For 18 crystals that contain cobalt, the density of states near the Fermi level, volume per atom, density and formation energy listed here were obtained from calculations with PBE, carried out in VASP 6.6.1.

```
crystal     structure  DOS within 0.2 eV of the Fermi level (states/eV per atom)  volume per atom (Å³)  density (g/cm³)  formation energy (eV/atom)
Al4CoMo          R-3m                                                       0.57                16.521              4.4                        0.02
CoAg             R-3m                                                       0.99                14.566              9.5                        0.43
CoNiCu4Sn2       Amm2                                                       0.57                13.886              9.1                        0.00
Co2PdSi6         Immm                                                       0.27                13.877              5.2                       -0.39
TiCoSi3Ge          C2                                                       0.67                13.622              5.4                       -0.18
Al3CoNiAg        P3m1                                                       0.45                13.415              6.3                       -0.35
HfVCo4Si4        Cmmm                                                       0.59                12.972              7.4                       -0.55
Co2NiSi6        P-3m1                                                       0.24                12.929              4.9                       -0.46
MgFeCo2        P4/mmm                                                       0.85                12.635              6.5                        0.03
CoCuSi2        Pmn2_1                                                       0.39                12.566              5.9                       -0.21
Co2Pd          I4/mmm                                                       0.91                12.495              9.9                        0.04
AlCoCu           P3m1                                                       0.83                12.481              6.6                       -0.03
Co4SnP          P-6m2                                                       1.02                12.187              8.8                        0.06
Co3Cu5Ru2       P-6m2                                                       0.84                12.135              9.5                        0.10
Al3FeCo4       P4/mmm                                                       0.38                11.565              6.7                       -0.45
Fe2CoNi3           C2                                                       0.95                11.177              8.6                       -0.03
Co3Ni4Cu         P4mm                                                       1.22                11.014              9.0                        0.03
FeCoC2         Pmc2_1                                                       0.55                 8.148              7.1                        0.52
```

As a rule, the density of states near the Fermi level and the density rise together in this table, although individual crystals may depart from this. Compare MgFeCo2 and CoNiCu4Sn2: the density of states near the Fermi level is higher for MgFeCo2 (0.85 states/eV per atom against 0.57 states/eV per atom), whereas the density of MgFeCo2 is lower (6.5 g/cm³ against 9.1 g/cm³). This does not follow the tendency. At the upper end of the range in density stands Co2Pd, with 9.9 g/cm³. At the lower end stands Al4CoMo, with 4.4 g/cm³.